### A table of formation energy and volume per atom for crystals that contain mercury

This table gives calculated formation energy and volume per atom for 12 crystals that contain mercury. The calculations used PBEsol and were run in VASP 6.6.1. The mean atomic mass is set by the formula alone, not by the calculations.

\begin{tabular}{lrrr}
\hline
crystal & formation energy (eV/atom) & volume per atom (Å³) & mean atomic mass (u) \\
\hline
HgCdTe2 (Cm) & -0.257 & 34.434 & 142.05 \\
ZnCd4HgTe3Se3 (Cm) & -0.400 & 30.209 & 111.28 \\
Cd5HgSe6 (P3m1) & -0.495 & 28.386 & 103.04 \\
HgPb4Se5 (I4/mmm) & -0.429 & 27.429 & 142.42 \\
HgAs2 (I4\_122) & 0.060 & 25.281 & 116.81 \\
Zn3HgS4 (Cm) & -0.630 & 20.683 & 65.62 \\
CaHfHg3Pd7 (Pm) & -0.383 & 18.373 & 130.44 \\
Ba4ZnCu2HgO8 (I4/mmm) & -1.796 & 17.417 & 66.90 \\
Ba2Ca2Cu3HgO8 (P4/mmm) & -1.783 & 14.717 & 54.63 \\
Ba2Ca2Fe3HgO8 (P4/mmm) & -1.950 & 14.267 & 53.18 \\
ScHgF4 (R-3m) & -2.828 & 13.939 & 53.59 \\
MgHgW2O8 (P2) & -2.027 & 12.047 & 60.05 \\
\hline
\end{tabular}

There is a clear tendency here. Where the mean atomic mass is higher, the formation energy is usually higher too. The tendency does not hold for HgPb4Se5 and HgAs2. With 142.42 u, HgPb4Se5 has a higher mean atomic mass than HgAs2 (116.81 u), while its formation energy, -0.429 eV/atom, is lower than that of HgAs2 (0.060 eV/atom). Of all entries, HgAs2 has the highest formation energy (0.060 eV/atom) and ScHgF4 the lowest formation energy (-2.828 eV/atom). Crystals that contain oxygen (4 of them) average -1.889 eV/atom in formation energy, against -0.670 eV/atom for the remainder.